Listed below are the density of states near the Fermi level and work function of 10 films with (110) faces that contain arsenic, as obtained from calculations at the PBEsol level with GPAW 26.7.0.

| crystal | crystal structure | film | DOS within 0.2 eV of the Fermi level (states/eV per atom) | work function (eV) |
|---|---|---|---|---|
| SnAs(110) | – | 12 Å, Sn at the surface | 0.44 | 4.53 |
| Zr2AsN(110) | – | 8 Å, As at the surface | 0.49 | 3.59 |
| B7Sb2As5(110) | – | 12 Å, Sb at the surface | 0.07 | 4.50 |
| Ti2Rh2BiAs(110) | – | 8 Å, Bi at the surface | 0.51 | 4.16 |
| InAs(110) | rock salt | 4.0 Å | 0.39 | 4.69 |
| NbAs2(110) | I4/mmm | 9.6 Å | 0.40 | 4.32 |
| KMnFeAs2(110) | Cmme | 9.7 Å | 0.68 | 3.67 |
| ScTaGa2As2(110) | F222 | 4.4 Å | 0.43 | 4.19 |
| Ti10Ta5Bi3As2(110) | – | 12 Å, As at the surface | 0.88 | 4.17 |
| MnPtAs(110) | half-Heusler | 10.5 Å | 0.39 | 4.66 |

With a density of states near the Fermi level of 0.88 states/eV per atom, Ti10Ta5Bi3As2(110) stands at the top of the set. B7Sb2As5(110) stands at the bottom, with 0.07 states/eV per atom. In the majority of cases, the crystals of larger work function are those of lower density of states near the Fermi level. One departure from the trend concerns Ti10Ta5Bi3As2(110) and Zr2AsN(110). With 4.17 eV against 3.59 eV, Ti10Ta5Bi3As2(110) has the larger work function, but its density of states near the Fermi level (0.88 states/eV per atom) is higher than that of Zr2AsN(110) (0.49 states/eV per atom).